**Calculated band gap and effective electron mass of crystals of three elements**

Here we list 9 crystals of three elements together with their band gap and effective electron mass. The values are results of vdW-DF calculations that we run in SIESTA. The crystal structures used here are relaxed beforehand with r2SCAN. The mean atomic mass is not a calculated result. It follows from the formula.

```
crystal            mean atomic mass (u)  band gap (eV)  electron mass (mₑ)
VZnO3 (Cmcm)                         33          1.058               1.580
HfSiO4 (R-3m)                        45          1.826               0.879
HfTiO4 (R-3m)                        48          1.583               1.059
LaNbS4 (C2/c)                        60          0.556               0.494
Sn2SeS3 (Imm2)                       69          0.798               0.410
MgCd2Se3 (Cmc2_1)                    81          1.470               0.130
ZrPbN2 (P4/nmm)                      82          0.861               0.238
K2TeI6 (Fm-3m)                      107          1.180               0.272
Tl2TeI6 (Fm-3m)                     144          1.115               0.259
```

For effective electron mass, the values run between 0.130 mₑ for MgCd2Se3 and 1.580 mₑ for VZnO3. The table shows a tendency for mean atomic mass to fall where effective electron mass rises.

Compare K2TeI6 with MgCd2Se3: K2TeI6 has the larger effective electron mass, 0.272 mₑ against 0.130 mₑ, while its mean atomic mass of 107 u is higher than the 81 u of MgCd2Se3. The 3 crystals that contain oxygen have a mean effective electron mass of 1.173 mₑ, the others one of 0.300 mₑ.